This table gives calculated values of the elastic constant C13, Poisson's ratio and elastic constant C33 for 10 crystals that contain rhodium. The calculations used PBEsol and were carried out in the unnamed plane-wave code.

```
crystal            C13 (GPa)  Poisson's ratio  C33 (GPa)
In2CuRh (P4/mmm)         126           0.4027     149.96
ThAlRh (P-62m)           117           0.3403     204.43
TiAlNiRh (P4mm)          175           0.3491     237.47
Al5RhMo2 (P4/mmm)        114           0.3174     242.03
Al3Rh (P6_3/mmc)          48           0.3270     313.15
TiCo3Rh3Mo (P4mm)        198           0.2602     412.50
NbCuRhRu (P4mm)          167           0.3369     414.76
VRh8 (I4/mmm)            215           0.2582     441.51
Ni2Rh7 (P-31m)           153           0.2782     507.66
PtRhIr2 (P4mm)           235           0.2722     510.71
```

In general, the elastic constant C33 tends to be lower where the Poisson's ratio is higher. A counterexample is provided by NbCuRhRu and Al5RhMo2. With a Poisson's ratio of 0.3369, NbCuRhRu exceeds the 0.3174 of Al5RhMo2 in this respect, yet its elastic constant C33 is higher: 414.76 GPa, as opposed to 242.03 GPa for Al5RhMo2. Another exception concerns Ni2Rh7, whose Poisson's ratio of 0.2782 is higher than the 0.2602 of TiCo3Rh3Mo, while its elastic constant C33 of 507.66 GPa is nonetheless higher than the 412.50 GPa of TiCo3Rh3Mo. The highest Poisson's ratio in the table belongs to In2CuRh, with 0.4027. The lowest Poisson's ratio is that of VRh8, with 0.2582. Although the Poisson's ratio of ThAlRh (0.3403) is close to that of NbCuRhRu (0.3369), the two crystals differ markedly in elastic constant C33: 204.43 GPa against 414.76 GPa.